**Table of degree of spin polarisation near the Fermi level, minimum optical phonon frequency and Fermi velocity for crystals that contain silicon**

The table below lists 7 crystals that contain silicon with their degree of spin polarisation near the Fermi level, minimum optical phonon frequency and Fermi velocity, all calculated with PBEsol in VASP 6.6.1.

| crystal | structure | degree of spin polarisation (%) | min. optical phonon at Γ (cm⁻¹) | mean Fermi velocity (×10⁵ m/s) |
|---|---|---|---|---|
| Ru2ReSi | Heusler | 21.28 | -47.9 | 2.35 |
| Fe2ReSi | Heusler | 65.17 | 178.4 | 2.87 |
| NbFeCoSi | F-43m | 84.16 | 209.2 | 2.59 |
| MnRu2Si | Heusler | 94.48 | 212.5 | 3.00 |
| MnCoRuSi | F-43m | 98.29 | 228.9 | 1.76 |
| Co2Si | antifluorite | 38.14 | 243.2 | 3.06 |
| VNiSi | half-Heusler | 77.61 | 281.8 | 1.45 |

Sorting by degree of spin polarisation near the Fermi level does not put the Fermi velocity in any recognizable order. The table lists imaginary phonon frequencies as negative numbers. If one appears, the structure in this form is not stable.